Calculated substitution energy and density of states near the Fermi level of point defects in crystals that contain arsenic

The table below listed the substitution energy and density of states near the Fermi level of 7 point defects in crystals that contain arsenic, all calculated with PBE in GPAW.

```
crystal	crystal structure	defect	substitution energy (eV)	DOS within 0.4 eV of the Fermi level (states/eV per atom)
GaAlAs2	P4/mmm	Zn-doped, cell of 32 atoms	0.54	0.50
BeGeAs2	R3m	Si-doped, cell of 28 atoms	-0.10	0.07
NaSn2As2	R-3m	Ge-doped, cell of 35 atoms	0.95	0.30
Ga4Sb3As	R3m	S-doped, cell of 32 atoms	0.06	0.09
ScAlAs2	R-3m	Zn-doped, cell of 28 atoms	0.66	0.22
Na2Re2AsP	P4mm	Se-doped, +3% biaxial strain in the (001) plane, cell of 24 atoms	0.71	0.51
KCu4As2	R-3m	Sn-doped, cell of 28 atoms	0.61	0.27
```

The table showed a tendency for the density of states near the Fermi level to be higher in crystals whose substitution energy was higher. One exception was Zn-doped ScAlAs2. Its substitution energy of 0.66 eV was higher than the 0.54 eV of Zn-doped GaAlAs2, but its density of states near the Fermi level of 0.22 states/eV per atom was lower than the 0.50 states/eV per atom of Zn-doped GaAlAs2.